This section collects minimum direct gaps for 7 crystals of space group R3m that contain oxygen. The values are results of PBE+D3(BJ) calculations carried out with GPAW 26.7.0. The geometries were taken from an earlier relaxation with PBEsol. The mean atomic mass requires no calculation of the crystal. It is obtained from the formula alone.

```
crystal,mean atomic mass (u),minimum direct gap (eV)
MgAlGa3CdO8,35.8,2.60
MgAl3GaCdO8,29.7,3.20
Si3SnO8,27.6,3.23
MgZnAl3GaO8,26.3,3.99
Si3GeO8,23.7,4.76
Al2O3,20.4,4.20
MgAl2O4,20.3,4.62
```

There is a general tendency for the mean atomic mass to be lower in crystals whose minimum direct gap is larger. An exception is found in Si3GeO8 and Al2O3. The minimum direct gap is 4.76 eV for Si3GeO8 and 4.20 eV for Al2O3, so Si3GeO8 has the larger minimum direct gap, while its mean atomic mass, 23.7 u, is higher than that of Al2O3, 20.4 u.